Calculation of bulk modulus and mean nearest-neighbour distance for crystals of space group Amm2

This table contains 14 crystals of space group Amm2. Their bulk modulus and mean nearest-neighbour distance were computed in LAMMPS with EAM.

```
crystal      bulk modulus (GPa)  mean nearest-neighbour distance (Å)
AgAu2Pd3                    167                                2.795
Fe3Co7                      170                                2.506
Fe3CoAuPd                   157                                2.595
Fe3Ni5Pt8                   213                                2.595
Fe9NiPdPt                   137                                2.542
Fe6CoPd                     181                                2.473
AgAu2PdPt2                  182                                2.774
Fe4NiCu2Pt                  139                                2.516
Co2Ni2PdPt3                 216                                2.600
Fe6CoPt                     210                                2.446
Fe2CoNi8Pt                  179                                2.474
Fe3NiPdPt                   158                                2.557
Fe6CoNi                     168                                2.461
Fe3Co4Ni                    159                                2.506
```

For AgAu2Pd3 a mean nearest-neighbour distance of 2.795 Å was obtained, the largest in the set, and for Fe6CoPt one of 2.446 Å, the smallest. No clear relation between the mean nearest-neighbour distance and the bulk modulus is seen in this table. When one element is replaced by heavier members of its group, the mean nearest-neighbour distance varies without a consistent direction: Fe6CoNi 2.461 Å, Fe6CoPd 2.473 Å, Fe6CoPt 2.446 Å. For Fe3CoAuPd and Co2Ni2PdPt3, the mean nearest-neighbour distances of 2.595 Å and 2.600 Å are close, whereas the bulk moduli, 157 GPa and 216 GPa, are not.

It is not shown by calculations of this kind whether all of these crystals can be made, and some of them exist only on paper.